For 12 crystals that contain tellurium, the table lists the mean nearest-neighbour distance and Debye temperature as computed with MACE-MPA-0. I ran all calculations in MACE 0.3.16.

```
crystal        structure  mean nearest-neighbour distance (Å)  elastic Debye temperature (K)
WMoTe2O12         P4/mmm                                 1.92                            621
Zn3TeO6               R3                                 1.99                            374
Zn3Be3TeSe3S2       P31m                                 2.27                            336
Zn2TeS               R3m                                 2.44                            238
Zn5Te4S              R3m                                 2.59                            219
Hf2TeS3             Ima2                                 2.60                            210
Zn3HgTe2Se2           Pm                                 2.58                            197
ZnCu2GeTe4          Ama2                                 2.61                            194
Mn2InCuTe4         I-42m                                 2.69                            177
CdHgTeS              R3m                                 2.67                            154
Ca2AlAgTe4         I-42m                                 2.80                            132
Bi2Sb2Te3Se3          Pm                                 2.78                            107
```

Across the table, the Debye temperature and the mean nearest-neighbour distance broadly move in opposite directions. An exception is found for Zn5Te4S and Zn3HgTe2Se2: the Debye temperature of Zn5Te4S is higher (219 K against 197 K), yet its mean nearest-neighbour distance is larger (2.59 Å against 2.58 Å).